Here we look at 11 crystals of space group R-3m. For each one, the mean nearest-neighbour distance, Young's modulus, elastic constant C44 and density were computed with r2SCAN+D3(BJ), using VASP, and the results are collected in the table.

| crystal | mean nearest-neighbour distance (Å) | Young's modulus (GPa) | C44 (GPa) | density (g/cm³) |
|---|---|---|---|---|
| BaTl2O2 | 2.63 | 39.2 | 18.17 | 8.57 |
| SrTl2O2 | 2.55 | 51.1 | 16.63 | 8.49 |
| SnTe2 | 2.97 | 31.7 | 6.99 | 6.50 |
| Sb4Se3 | 2.85 | 53.7 | 25.70 | 6.07 |
| SnSe2 | 2.71 | 46.1 | 7.11 | 5.83 |
| As | 2.52 | 78.0 | 42.77 | 5.76 |
| La2GeI2 | 3.17 | 35.4 | 9.36 | 5.34 |
| As3P | 2.38 | 75.7 | 46.31 | 5.18 |
| La2GeBr2 | 3.07 | 37.3 | 9.80 | 5.07 |
| La2GeCl2 | 2.97 | 38.7 | 8.83 | 4.58 |
| SnS2 | 2.57 | 56.2 | 8.74 | 4.40 |

Sort the rows by Young's modulus and the mean nearest-neighbour distance mostly drops as you go, so a higher Young's modulus usually means a smaller mean nearest-neighbour distance. The trend breaks for Sb4Se3 and BaTl2O2: Sb4Se3 has a higher Young's modulus (53.7 GPa, against 39.2 GPa for BaTl2O2), but the mean nearest-neighbour distance of Sb4Se3 is larger, at 2.85 Å against 2.63 Å.